### Films with (010) faces: mean nearest-neighbour distance, band gap and ionisation energy

Calculations with r2SCAN, carried out in the unnamed code, yielded the mean nearest-neighbour distance, band gap and ionisation energy of the 16 films with (010) faces shown in the table.

| crystal | crystal structure | film | mean nearest-neighbour distance (Å) | band gap (eV) | ionisation energy (eV) |
|---|---|---|---|---|---|
| KClO3(010) | P2_1/m | 16.8 Å | 1.7405 | 5.682 | 6.94 |
| Na2HfZnO4(010) | C2/m | 6.3 Å | 2.0622 | 2.842 | 5.14 |
| Zn2SiO4(010) | Pbam | 9.4 Å | 1.8265 | 2.628 | 5.79 |
| CaO2(010) | C2/c | 8.9 Å | 1.7616 | 2.587 | 3.64 |
| MgHgS2(010) | Cm | 8.2 Å | 2.4225 | 2.196 | 6.35 |
| ZnGaAgSe3(010) | Cm | 6.0 Å | 2.4093 | 1.893 | 5.85 |
| Sc2InN3(010) | Immm | 4.6 Å | 2.1921 | 1.869 | 4.20 |
| Pb3Se2S(010) | Immm | 6.0 Å | 2.7486 | 1.789 | 4.60 |
| YGaIn2N4(010) | Cm | 3.6 Å | 1.9544 | 1.778 | 4.28 |
| Nb2O5(010) | Pmmn | 12.9 Å | 1.8576 | 1.776 | 6.09 |
| In3BiS6(010) | P2_1/m | 7.7 Å | 2.4813 | 1.648 | 6.34 |
| TlAgSe(010) | Pnma | 4.6 Å | 2.7210 | 1.169 | 4.04 |
| Cd2SiO4(010) | Pbam | 4.9 Å | 1.8957 | 0.786 | 4.85 |
| Al2GaAsP2(010) | Imm2 | 5.9 Å | 2.3629 | 0.682 | 5.68 |
| ZnHg2Te3(010) | Imm2 | 20.0 Å | 2.7052 | 0.672 | 5.15 |
| Al4GaAs5(010) | Cm | 6.0 Å | 2.4353 | 0.653 | 5.58 |

In the present data, the band gap and the ionisation energy are not related in any evident way.